Calculated data: density, Debye temperature, longitudinal speed of sound and shear modulus of 8 crystals that contain strontium. Method: rigid-ion Morse. Program: LAMMPS.

| crystal | density (g/cm³) | elastic Debye temperature (K) | longitudinal speed of sound (km/s) | shear modulus (GPa) |
|---|---|---|---|---|
| SrO (P6_3/mmc) | 4.1 | 222.3 | 4.276 | 14 |
| SrMgO2 (R-3m) | 4.6 | 442.9 | 6.005 | 45 |
| Sr6ZrO8 (Fm-3m) | 4.7 | 373.9 | 5.176 | 40 |
| Sr6SnO8 (Fm-3m) | 4.9 | 371.5 | 5.103 | 42 |
| SrCaZr2O6 (Cmmm) | 4.9 | 619.2 | 7.835 | 99 |
| BaSrZr2O6 (Fm-3m) | 5.7 | 573.6 | 7.448 | 103 |
| BaSr2Sn3O9 (P-3m1) | 6.6 | 517.2 | 6.490 | 92 |
| Ba2SrSn3O9 (Cmmm) | 6.9 | 502.2 | 6.333 | 92 |

Density ranges from 4.1 g/cm³ for SrO to 6.9 g/cm³ for Ba2SrSn3O9. The shear modulus follows the density in most cases. A higher density tends to mean a higher shear modulus.

Ba2SrSn3O9 goes against this: its density is higher than that of BaSrZr2O6 (6.9 g/cm³ against 5.7 g/cm³), yet its shear modulus is lower (92 GPa against 103 GPa). The 3 crystals that contain barium have a mean density of 6.4 g/cm³. The others have a mean density of 4.6 g/cm³.